The values in the table below are the band gaps of 12 crystals that contain scandium, calculated with PBEsol using GPAW 26.7.0. The column with the mean atomic mass needs no calculation, as it is fixed by the formula. The band gaps from PBEsol tend to be smaller than measured band gaps. It is worth remembering that some of these crystals exist only on paper, and calculations of this kind don't show whether all of them can be made.

```
crystal     structure  mean atomic mass (u)  band gap (eV)
K2ScCuI6        Fm-3m                    95          1.540
CaScGa8          C2/m                    64          0.000
Cs2ScCuCl6      P-3m1                    59          1.738
Lu2YScO6           R3                    58          4.091
ScCu             Cmcm                    54          0.000
Sc3InC          Pm-3m                    52          0.000
Sc2Cu2SeS3         C2                    49          1.100
LuYSc2O6           R3                    45          4.131
Sr2ScNbO6      I4/mmm                    41          2.715
YSc5InN7           Cm                    38          0.374
Mg2ScCuS4        Amm2                    36          0.504
Ca2ScNbO6      P4/mmm                    31          1.366
```

As far as this table goes, the band gap shows no clear dependence on the mean atomic mass. A similar mean atomic mass does not guarantee a similar band gap: Cs2ScCuCl6 and Lu2YScO6 have mean atomic masses of 59 u and 58 u but band gaps of 1.738 eV and 4.091 eV. The 4 crystals that contain oxygen have a mean band gap of 3.076 eV, while the others average 0.657 eV.